Calculated effective hole mass, band gap and effective electron mass for crystals that contain boron

For 7 crystals that contain boron I calculated the effective hole mass, band gap and effective electron mass with PBEsol, using PySCF. The results are in the table below. All structures come from an earlier relaxation with r2SCAN. I took the mean atomic mass straight from the formula, not from the calculations.

```
crystal   structure  mean atomic mass (u)  hole mass (mₑ)  band gap (eV)  electron mass (mₑ)
GaB3N4        P-43m                    20           0.668           3.64                 0.5
B3AsP2         P3m1                    28           0.265           0.99                 0.3
B3Sb2As        P3m1                    58           0.220           0.63                 0.3
Al2BAsP2      I-4m2                    34           0.287           0.61                 0.3
InB2PN2        P3m1                    33           0.301           0.34                 0.2
B3P2N          P3m1                    18           0.313           0.79                 0.4
GaB2PN2        P3m1                    25           0.373           0.69                 0.4
```

The largest band gap in the table belongs to GaB3N4 (3.64 eV), the smallest to InB2PN2 (0.34 eV). Crystals with a larger band gap mostly have a larger effective electron mass as well, though not in every case. B3AsP2 does not fit the trend. Compared with GaB2PN2, its band gap is larger (0.99 eV against 0.69 eV), while its effective electron mass is smaller (0.3 mₑ against 0.4 mₑ).

Band gaps from PBEsol usually fall below the measured ones.